Calculations with r2SCAN0 in VASP give the maximum gap near the Fermi level and maximum atomic spin moment listed below for 6 point defects in crystals that contain magnesium. All calculations use crystal structures that had previously been relaxed with PBE.

\begin{tabular}{lrrrr}
\hline
crystal & crystal structure & defect & max. gap near the Fermi level (eV) & max. spin moment of an atom (μB) \\
\hline
Mg3ZnF8 & Pmmm & Mg vacancy (site 3 of 3), cell of 35 atoms & 6.7 & 0.48 \\
Mg5ZnO6 & C2/m & Mg vacancy (site 2 of 3), cell of 35 atoms & 4.4 & 0.48 \\
Mg3MnTe4 & P-4m2 & Cu-doped, cell of 32 atoms & 2.4 & 4.50 \\
MgZn3O4 & R3m & Zn vacancy (site 3 of 3), cell of 31 atoms & 1.7 & 0.53 \\
MgCdTe2 & P3m1 & Sb-doped, cell of 36 atoms & 1.6 & 0.29 \\
MgZn2O3 & P3m1 & 16.7\% N & 0.5 & 0.73 \\
\hline
\end{tabular}

The largest maximum atomic spin moment in the table belongs to Cu-doped Mg3MnTe4, at 4.50 μB, and the smallest to Sb-doped MgCdTe2, at 0.29 μB. Knowing the maximum gap near the Fermi level of a crystal in this table gives no clear indication of its maximum atomic spin moment.